### Band gaps for crystals of four elements

For 14 crystals of four elements we ran r2SCAN+D3(BJ) calculations in GPAW. The table shows the resulting band gaps. We did not relax the structures with the same method. They had already been relaxed with PBEsol. The mean atomic mass does not come out of the calculations but follows from the chemical formula.

| crystal | structure | band gap (eV) | mean atomic mass (u) |
|---|---|---|---|
| CuAgAuBi | P3m1 | 0.000 | 144 |
| GaInBiAs | Pmm2 | 0.000 | 117 |
| MgZnBiI | P3m1 | 0.000 | 106 |
| MgZnAsI | P3m1 | 0.887 | 73 |
| GaIn2AsP2 | Imm2 | 0.849 | 73 |
| AlGa3InAs5 | Imm2 | 0.925 | 73 |
| Ga2InAs2P | I-4m2 | 0.926 | 73 |
| Mg3Cd3Se5S | P3m1 | 1.849 | 70 |
| Al2Ga2As3P | Pm | 1.404 | 56 |
| AlCdSbS4 | I-4 | 1.049 | 56 |
| K2InAgCl6 | Fm-3m | 1.408 | 51 |
| Al2CuAgS4 | I-4 | 2.208 | 44 |
| AlGaIn2O6 | P-6m2 | 2.463 | 42 |
| AlGaPN | Cm | 0.554 | 35 |

- If you compare pairs of crystals, the one with the higher mean atomic mass mostly has the smaller band gap.
- The tendency does not hold for Mg3Cd3Se5S and AlGaPN. The mean atomic mass of Mg3Cd3Se5S is 70 u and that of AlGaPN is 35 u, but the band gap of Mg3Cd3Se5S (1.849 eV) is larger than that of AlGaPN (0.554 eV).
- The mean band gap is 0.000 eV for the 3 crystals that contain bismuth and 1.320 eV for all others.